Films that contain cobalt: density of states near the Fermi level and maximum atomic spin moment

Each of the 10 films that contain cobalt below appears with its density of states near the Fermi level and maximum atomic spin moment, computed with LDA in VASP 6.6.1. Structural relaxation preceded the calculations and was done with PBE.

```
crystal         crystal structure                     film  DOS within 0.2 eV of the Fermi level (states/eV per atom)  max. spin moment of an atom (μB)
Fe2CoPt(010)                 Immm                    6.4 Å                                                        1.2                               2.8
Al2Co3Ge(100)                   –   8 Å, Ge at the surface                                                        1.1                               0.9
AlCo(10-10)                  R-3m                    6.3 Å                                                        1.1                               0.8
Co3Ir2Si5(110)                  –  10 Å, Ir at the surface                                                        0.6                               0.4
CoSi(110)                       –  10 Å, Co at the surface                                                        0.8                               0.4
Co3Ni2Si5(110)                  –  10 Å, Ni at the surface                                                        0.8                               0.1
Al2CoNi(110)               P4/mmm                   10.2 Å                                                        0.6                               0.0
CaCo2As2(101)              I4/mmm                    3.7 Å                                                        0.8                               0.0
BaCoNiAs2(100)              I-4m2                    8.1 Å                                                        0.7                               0.0
CoNiSi2(110)                 Pmm2                    6.6 Å                                                        0.6                               0.0
```

Averaged over the 4 crystals that contain nickel, the maximum atomic spin moment is 0.0 μB, compared with 0.9 μB for the rest. Where the density of states near the Fermi level is higher, the maximum atomic spin moment is in most cases larger too. This does not hold for CaCo2As2(101) and Co3Ir2Si5(110). The density of states near the Fermi level of CaCo2As2(101) is higher (0.8 states/eV per atom against 0.6 states/eV per atom), while its maximum atomic spin moment is smaller (0.0 μB against 0.4 μB).